Calculations with LDA in CP2K supply the maximum atomic spin moment and gap between filled and empty levels of 10 point defects in crystals that contain chlorine, and these values make up the table below. The geometries were not optimized anew: they had been relaxed beforehand with r2SCAN.

```
crystal	crystal structure	defect	max. spin moment of an atom (μB)	gap between filled and empty levels (eV)
KCl	rock salt	12.5% O	1.0	0.00
TlCl	Cmcm	Se-doped, cell of 24 atoms	0.5	0.00
MnH4Cl2O2	C2/m	Cu interstitial, cell of 37 atoms	4.6	0.00
ZnSiCl6	R-3	Zn vacancy, cell of 31 atoms	0.1	0.00
SbTeCl	–	Sb vacancy, sheet, cell of 35 atoms	0.3	0.10
PbClF	P4/nmm	Se-doped, cell of 24 atoms	0.8	0.13
K2BrClO6	R3m	Se-doped, cell of 40 atoms	0.3	0.19
Cs3BrCl2	P-3m1	O-doped, cell of 24 atoms	1.0	0.20
RbNiCl3	P6_3/mmc	Co-doped, cell of 30 atoms	2.5	0.21
NaCl	rock salt	Cl interstitial, cell of 33 atoms	0.4	0.67
```

No clear tendency links the maximum atomic spin moment with the gap between filled and empty levels in this set of crystals. Of the crystals in the table, the Cu interstitial in MnH4Cl2O2 has the largest maximum atomic spin moment, at 4.6 μB, and the Zn vacancy in ZnSiCl6 the smallest, at 0.1 μB.